## Lattice parameter b and density of crystals of space group Pmmm that contain selenium

Below are lattice parameter b and density of 9 crystals of space group Pmmm that contain selenium. None of the values is measured. They were computed in UPET with PET-OMat-S.

```
crystal	b (Å)	density (g/cm³)
Pb2SeS	8.6534	7.636
Pb2TeSe	6.4128	7.881
Cd2Pb2Te3Se	6.3725	7.375
Pb6Te3SeS2	6.3684	7.696
Pb4SeS3	6.0649	7.487
Mg3SnTe2Se2	6.0125	4.880
Hg2Sn2TeSe3	5.9118	7.586
Ge4TeSe2S	5.7251	5.444
Zn2Sn2TeSe3	5.7005	6.043
```

The trend is positive. A higher density usually comes with a larger lattice parameter b. Hg2Sn2TeSe3 goes against this trend. Its density is higher than that of Cd2Pb2Te3Se, 7.586 g/cm³ against 7.375 g/cm³. Yet its lattice parameter b is smaller, 5.9118 Å against 6.3725 Å. The density spans from 4.880 g/cm³ for Mg3SnTe2Se2 to 7.881 g/cm³ for Pb2TeSe. Of the crystals listed, 5 contain lead. On average, their density is 7.615 g/cm³. For the others it is 5.988 g/cm³. Not all of these crystals are known to be makeable. The calculations do not settle this. Some exist only on paper.